### Calculated volume per atom and minimum direct gap for crystals that contain aluminium

The table holds calculated volume per atom and minimum direct gap. It covers 17 crystals that contain aluminium. The calculations used PBE in Quantum ESPRESSO 7.5. The mass column needs no calculation. The formula fixes it.

| crystal | structure | volume per atom (Å³) | mean atomic mass (u) | minimum direct gap (eV) |
|---|---|---|---|---|
| AlPO4 | I-4 | 16.02 | 20 | 5.71 |
| AlHO2 | Pnma | 7.60 | 15 | 5.58 |
| LaLuAl2O6 | P-3m1 | 12.46 | 46 | 3.73 |
| AlH3 | Pnnm | 9.81 | 8 | 3.31 |
| AlB2N3 | Cm | 8.83 | 15 | 3.30 |
| Y2AlGaO6 | P-6m2 | 12.38 | 37 | 3.15 |
| LaAl2BiO6 | I-42m | 11.12 | 50 | 2.59 |
| CaZrAl2O6 | P4/mmm | 10.03 | 28 | 2.42 |
| Y2AlBiO6 | Fm-3m | 13.51 | 51 | 1.74 |
| Al2CO | P-6m2 | 10.72 | 20 | 1.72 |
| YAl2N3 | P-3m1 | 10.51 | 31 | 1.47 |
| ScAlSb2 | P3m1 | 33.24 | 79 | 1.18 |
| AlGa2As2P | I-4m2 | 22.68 | 58 | 1.08 |
| AlGaCu2S4 | P-3m1 | 19.34 | 44 | 1.03 |
| AlIn2BN4 | Cm | 11.87 | 40 | 0.85 |
| AlIn2As2P | Imm2 | 26.32 | 73 | 0.33 |
| Al4GaInSb6 | P3m1 | 31.01 | 85 | 0.17 |

As a rule, the mean atomic mass is higher where the volume per atom is larger. The rule is not strict. Compare AlPO4 and LaAl2BiO6. The volume per atom of AlPO4 is larger: 16.02 Å³ against 11.12 Å³. But its mean atomic mass is lower: 20 u against 50 u. ScAlSb2 has the largest volume per atom in the table, 33.24 Å³. AlHO2 has the smallest volume per atom, 7.60 Å³. PBE usually gives volumes slightly larger than measured. Densities are therefore slightly too low.